### Data for crystals that contain erbium: formation energy and volume per atom

Listed below are the formation energy and volume per atom of 6 crystals that contain erbium. All values were obtained from calculations with PBE in VASP 6.6.1.

```json
[
  {"crystal": "ErNi2Sb2 (P4/nmm)", "formation energy (eV/atom)": -0.524, "volume per atom (Å³)": 19.33},
  {"crystal": "PrErFe2Ge4 (Immm)", "formation energy (eV/atom)": -0.509, "volume per atom (Å³)": 18.31},
  {"crystal": "Er4Mn3Ga8Ge8 (P4/mmm)", "formation energy (eV/atom)": -0.352, "volume per atom (Å³)": 17.79},
  {"crystal": "ErCo3Si2 (Imma)", "formation energy (eV/atom)": -0.730, "volume per atom (Å³)": 13.44},
  {"crystal": "Er3Mn8B6 (Fmmm)", "formation energy (eV/atom)": -0.347, "volume per atom (Å³)": 11.91},
  {"crystal": "ErFe3C3 (P6_3/mmc)", "formation energy (eV/atom)": -0.028, "volume per atom (Å³)": 10.69}
]
```

The formation energy ranges from −0.730 eV/atom for ErCo3Si2 to −0.028 eV/atom for ErFe3C3. A higher formation energy tends to go with a smaller volume per atom in this table. This does not hold for PrErFe2Ge4 and ErCo3Si2. The formation energy of PrErFe2Ge4 is higher (−0.509 eV/atom against −0.730 eV/atom), but its volume per atom is larger (18.31 Å³ against 13.44 Å³).

Slightly too large volumes, and therefore slightly too low densities, are usual for PBE.